Below you'll find 9 crystals of space group C222 with their density and mean nearest-neighbour distance. These are calculated values. The method was AM05, run in SIESTA 5.4.2.

```
crystal     density (g/cm³)  mean nearest-neighbour distance (Å)
Al2Ga4P3N3             4.25                               2.0595
MgZn2O3                4.70                               1.9795
Zr2HfTiO8              5.51                               2.0079
Ti2SnO6                2.76                               1.8195
TiGe2O6                3.01                               1.7644
AuHgGe8                8.28                               2.6403
Ti2GeO6                2.60                               1.7788
AuHgSn8                8.63                               2.8896
Ge2CO6                 3.55                               1.5568
```

AuHgSn8 has the highest density in the table, at 8.63 g/cm³. Ti2GeO6 has the lowest, at 2.60 g/cm³. Crystals with a higher density mostly have a larger mean nearest-neighbour distance as well. It is a tendency, not a strict rule.

Ge2CO6 is one case that doesn't fit. Its density of 3.55 g/cm³ is higher than the 2.76 g/cm³ of Ti2SnO6. Its mean nearest-neighbour distance of 1.5568 Å is smaller than the 1.8195 Å of Ti2SnO6. The 6 crystals that contain oxygen have a mean density of 3.69 g/cm³. The others average 7.05 g/cm³.